We calculate the volumes per atom of 11 crystals that contain oxygen with PET-MAD-S 1.6, running UPET, and collect the results in this table. We derive the mean atomic mass from the chemical formula, not from the calculations.

| crystal | structure | mean atomic mass (u) | volume per atom (Å³) |
|---|---|---|---|
| BaBiO3 | R-3 | 78.86 | 16.5 |
| GeO2 | I-42d | 34.88 | 16.0 |
| Ca4ZnO5 | I4/m | 30.57 | 13.0 |
| MgWO4 | I4_1/amd | 45.36 | 12.6 |
| HfO2 | P2_1/c | 70.16 | 11.6 |
| TiGeO4 | I-4m2 | 30.75 | 11.0 |
| Li8SO3 | Pm-3m | 11.30 | 9.7 |
| LiNbO2 | P6_3/mmc | 32.96 | 9.6 |
| ScAl2GaO6 | R3 | 26.46 | 9.5 |
| BNO2 | Pmm2 | 14.20 | 9.3 |
| TiSi3O8 | Cmmm | 21.68 | 8.4 |

As a rule, though not without exceptions, the mean atomic mass is higher where the volume per atom is larger. GeO2 breaks the pattern relative to HfO2. Its volume per atom is larger (16.0 Å³ against 11.6 Å³), while its mean atomic mass is lower (34.88 u against 70.16 u). The volume per atom ranges from 8.4 Å³ for TiSi3O8 to 16.5 Å³ for BaBiO3.